This table lists 7 point defects in crystals that contain lutetium. For each one it gives the outward shift of the neighbours and maximum shift of a host atom. All values were calculated with PBEsol in GPAW.

| crystal | crystal structure | defect | mean outward shift of neighbours (Å) | max. shift of a host atom (Å) |
|---|---|---|---|---|
| LuYF6 | P2/m | Y vacancy, cell of 31 atoms | 0.343 | 1.73 |
| Na3CaLuSe4 | P-43m | Na-on-Lu antisite, cell of 36 atoms | 0.431 | 0.43 |
| LuNiBi | half-Heusler | Lu-on-Ni antisite, cell of 24 atoms | 0.203 | 0.34 |
| LuInAu2 | Heusler | Lu vacancy, cell of 31 atoms | -0.327 | 0.33 |
| LaLu2Ga4In5 | Pmm2 | La-on-In antisite (site 5 of 5), cell of 24 atoms | 0.056 | 0.31 |
| LuH2 | I4/mmm | Lu vacancy, −2% biaxial strain in the (001) plane, cell of 23 atoms | 0.128 | 0.26 |
| LuGa3 | Cu3Au type | Ga vacancy, cell of 31 atoms | -0.039 | 0.07 |

Now compare the outward shift of the neighbours with the maximum shift of a host atom. A larger outward shift of the neighbours mostly comes with a larger maximum shift of a host atom. But look at the Lu vacancy in LuH2 and the Lu vacancy in LuInAu2. The Lu vacancy in LuH2 has the larger outward shift of the neighbours, 0.128 Å against -0.327 Å. Yet its maximum shift of a host atom is smaller: 0.26 Å against 0.33 Å. The outward shift of the neighbours runs from -0.327 Å for the Lu vacancy in LuInAu2 up to 0.431 Å for the Na-on-Lu antisite in Na3CaLuSe4.